For each of 13 crystals that contain lanthanum, the table shows the volume per atom, transverse speed of sound, bulk modulus and maximum zone-centre phonon frequency without LO shift. These are calculated values (SevenNet-0, SevenNet).

| crystal | volume per atom (Å³) | transverse speed of sound (km/s) | bulk modulus (GPa) | max. phonon at Γ, no LO shift (cm⁻¹) |
|---|---|---|---|---|
| La2TiBiO6 (R3) | 16.22 | 1.9 | 64.89 | 579.62 |
| KLaTi2O6 (Pmm2) | 12.36 | 3.7 | 112.25 | 686.33 |
| La3Si2N3O4 (I-4m2) | 12.03 | 3.8 | 177.45 | 993.14 |
| BaLaAlO4 (I4mm) | 13.93 | 3.0 | 120.95 | 548.48 |
| La2Ti3PdO10 (I-4m2) | 12.64 | 3.0 | 109.08 | 655.99 |
| LaNi2SiGe (I4mm) | 16.89 | 2.3 | 112.82 | 304.20 |
| La3Au4 (R-3) | 26.13 | 1.2 | 66.92 | 102.25 |
| SrLa2SnO6 (P2_1/c) | 16.06 | 2.6 | 82.96 | 587.53 |
| LaY (P3m1) | 34.88 | 0.9 | 30.00 | 89.45 |
| LaAs (rock salt) | 29.50 | 2.1 | 62.81 | 116.56 |
| NaLaSn2O6 (P4/mmm) | 13.64 | 3.3 | 136.51 | 749.24 |
| Ba2LaVO6 (C2/m) | 15.62 | 2.1 | 120.14 | 710.28 |
| La2CdS4 (spinel) | 29.45 | 2.1 | 48.31 | 285.48 |

Crystals with a higher transverse speed of sound tend to have a smaller volume per atom. LaNi2SiGe and Ba2LaVO6 are an exception. LaNi2SiGe has a higher transverse speed of sound than Ba2LaVO6 (2.3 km/s and 2.1 km/s), but a larger volume per atom (16.89 Å³ and 15.62 Å³). The transverse speed of sound is highest for La3Si2N3O4 (3.8 km/s) and lowest for LaY (0.9 km/s). Some of these crystals exist only on paper. Whether the others can all be made is not something these calculations show.